**Computed defect formation energy, maximum shift of a host atom, gap between filled and empty levels and outward shift of the neighbours of oxygen vacancies in crystals that contain oxygen**

For 8 oxygen vacancies in crystals that contain oxygen we calculated the defect formation energy, maximum shift of a host atom, gap between filled and empty levels and outward shift of the neighbours with PBE in the unnamed plane-wave code, and the results are gathered in the table below.

```
crystal,crystal structure,defect,defect formation energy (eV),max. shift of a host atom (Å),gap between filled and empty levels (eV),mean outward shift of neighbours (Å)
Ba3Nb2ZnO9,P-3m1,"O vacancy (next to 1 Nb and 1 Zn), cell of 29 atoms",5.1,0.69,1.135,-0.31
SiO2,Imma,"O vacancy (site 2 of 3), cell of 35 atoms",5.3,0.31,5.250,-0.30
Ba2ZrSnO6,Fm-3m,"O vacancy, cell of 39 atoms",4.4,0.39,2.391,-0.12
MgZn5O6,Cm,"O vacancy (site 6 of 6), cell of 35 atoms",4.1,0.21,1.663,-0.12
ZnSiO3,C2/m,"O vacancy (2-fold site), cell of 29 atoms",5.8,0.08,2.695,-0.07
Si3GeO8,P2/m,"O vacancy (site 2 of 4), cell of 47 atoms",4.0,0.20,3.022,-0.02
HfO2,P2_1/c,"O vacancy (3-fold site), cell of 23 atoms",1.1,0.07,1.054,-0.02
HfTiGe2O8,Immm,"O vacancy (next to 2 Ge and 1 Ti), cell of 35 atoms",3.8,0.38,0.490,0.14
```

Looking at the outward shift of the neighbours, the values span from -0.31 Å for the O vacancy in Ba3Nb2ZnO9 to 0.14 Å for the O vacancy in HfTiGe2O8. Sorting the table by defect formation energy shows the outward shift of the neighbours mostly falling, so crystals with a higher defect formation energy usually have a smaller outward shift of the neighbours. One exception to this is the O vacancy in ZnSiO3, which has a higher defect formation energy than the O vacancy in Ba3Nb2ZnO9 (5.8 eV against 5.1 eV), yet its outward shift of the neighbours of -0.07 Å is larger than the -0.31 Å of the O vacancy in Ba3Nb2ZnO9.

Each defect is neutral, and its energy is computed for atoms exchanged with the pure elements.